For 10 crystals of space group I4/mmm, the density and volume per atom given here were obtained from PBE calculations carried out with VASP 6.6.1. The mean atomic mass is fixed by the formula of each crystal and is therefore not a calculated quantity.

```json
[
  {"crystal": "Li2Y", "mean atomic mass (u)": 34.26, "density (g/cm³)": 2.54, "volume per atom (Å³)": 22.38},
  {"crystal": "Sn3Te2", "mean atomic mass (u)": 122.27, "density (g/cm³)": 4.93, "volume per atom (Å³)": 41.20},
  {"crystal": "Be2S3", "mean atomic mass (u)": 22.84, "density (g/cm³)": 2.54, "volume per atom (Å³)": 14.96},
  {"crystal": "CaOs3", "mean atomic mass (u)": 152.69, "density (g/cm³)": 15.63, "volume per atom (Å³)": 16.22},
  {"crystal": "TiAl5", "mean atomic mass (u)": 30.46, "density (g/cm³)": 2.56, "volume per atom (Å³)": 19.79},
  {"crystal": "Ga3Cl", "mean atomic mass (u)": 61.15, "density (g/cm³)": 4.41, "volume per atom (Å³)": 23.01},
  {"crystal": "TiB3", "mean atomic mass (u)": 20.07, "density (g/cm³)": 3.98, "volume per atom (Å³)": 8.37},
  {"crystal": "BeSe3", "mean atomic mass (u)": 61.48, "density (g/cm³)": 3.85, "volume per atom (Å³)": 26.50},
  {"crystal": "Na2ReP2", "mean atomic mass (u)": 58.83, "density (g/cm³)": 6.25, "volume per atom (Å³)": 15.64},
  {"crystal": "Cs3Ge", "mean atomic mass (u)": 117.84, "density (g/cm³)": 3.84, "volume per atom (Å³)": 50.99}
]
```

The volume per atom and the mean atomic mass tend to rise together: where the volume per atom is larger, the mean atomic mass is mostly higher too. This is not without exceptions. Ga3Cl, whose volume per atom of 23.01 Å³ is larger than that of CaOs3 (16.22 Å³), has a mean atomic mass of 61.15 u, which is lower than the 152.69 u of CaOs3. The volume per atom is largest for Cs3Ge, at 50.99 Å³, and smallest for TiB3, at 8.37 Å³.